### The surface energy and maximum atomic spin moment of films with (0001) faces

The table below lists the surface energy and maximum atomic spin moment of 10 films with (0001) faces, all calculated with PBEsol in VASP.

```
crystal         crystal structure    film  surface energy (J/m²)  max. spin moment of an atom (μB)
GdCl3(0001)                P6_3/m   6.1 Å                   0.44                             6.787
EuCd2As2(0001)              P-3m1   7.1 Å                   0.54                             6.599
CrSn2(0001)                P6_222  12.4 Å                   0.59                             3.378
Mn3Sn(0001)              P6_3/mmc   8.5 Å                   1.90                             2.700
TiCoO3(0001)                  R-3   4.6 Å                   0.76                             2.400
Co(0001)                      hcp  11.9 Å                   2.52                             1.695
GaCo3(0001)              P6_3/mmc   6.1 Å                   1.94                             1.540
Co3W(0001)               P6_3/mmc   4.0 Å                   2.99                             0.759
Ni(0001)                      hcp   6.0 Å                   2.21                             0.697
Fe3Mo(0001)              P6_3/mmc   4.0 Å                   2.99                             0.299
```

As a general pattern, the surface energy tends to be lower where the maximum atomic spin moment is larger. Some crystals may not follow it. Exceptions do occur, such as Mn3Sn(0001) compared with TiCoO3(0001). With 2.700 μB against 2.400 μB, Mn3Sn(0001) has the larger maximum atomic spin moment, but its surface energy (1.90 J/m²) is higher than that of TiCoO3(0001) (0.76 J/m²).